## Density, minimum direct gap and mean nearest-neighbour distance for a set of crystals that contain oxygen

This table gives calculated density, minimum direct gap and mean nearest-neighbour distance for 17 crystals that contain oxygen. The method is rVV10, and the calculations were done in Quantum ESPRESSO. The mean atomic mass comes from the formula alone, not from the calculations.

\begin{tabular}{lrrrrr}
\hline
crystal & structure & mean atomic mass (u) & density (g/cm³) & minimum direct gap (eV) & mean nearest-neighbour distance (Å) \\
\hline
SiO2 & rutile & 20.03 & 4.08 & 4.865 & 1.7846 \\
HfSi2O6 & C222 & 36.74 & 3.52 & 4.659 & 1.6677 \\
HfO2 & P4\_2/nmc & 70.16 & 10.22 & 4.655 & 2.0716 \\
LiTaO3 & Cmcm & 47.18 & 5.52 & 3.543 & 1.9183 \\
ZnWO4 & C2/c & 52.20 & 7.06 & 3.202 & 1.8727 \\
KTaO3 & cubic perovskite & 53.61 & 6.83 & 2.805 & 2.1787 \\
Nb2O5 & C2/m & 37.97 & 4.38 & 2.745 & 1.8788 \\
LiTaO3 & P4/mbm & 47.18 & 6.72 & 2.721 & 2.0709 \\
PH5C4SO4 & P-1 & 12.01 & 1.70 & 2.596 & 1.2696 \\
AsH5C4SO4 & P-1 & 14.94 & 2.10 & 2.564 & 1.2856 \\
BaSrTi2O6 & Fm-3m & 41.67 & 5.43 & 1.767 & 2.1629 \\
SnSiO4 & Cmmm & 35.13 & 5.65 & 1.645 & 1.8601 \\
LaBi2ClO4 & P4/mmm & 82.04 & 7.45 & 1.363 & 2.4542 \\
H3C8N2O2 & P2\_1 & 10.61 & 1.70 & 1.341 & 1.2166 \\
TiWO5 & I4mm & 44.53 & 4.14 & 0.762 & 1.8671 \\
InCuO2 & P6\_3/mmc & 52.59 & 6.12 & 0.575 & 1.9469 \\
GeSnO4 & Cmmm & 42.56 & 6.27 & 0.408 & 1.9585 \\
\hline
\end{tabular}

At one end of the minimum direct gap column stands SiO2 with 4.865 eV. At the other end stands GeSnO4 with 0.408 eV. Sorted by minimum direct gap, the crystals show no orderly pattern in their mean nearest-neighbour distances. The mean minimum direct gap is 3.723 eV for the 3 crystals that contain silicon and 2.218 eV for all others.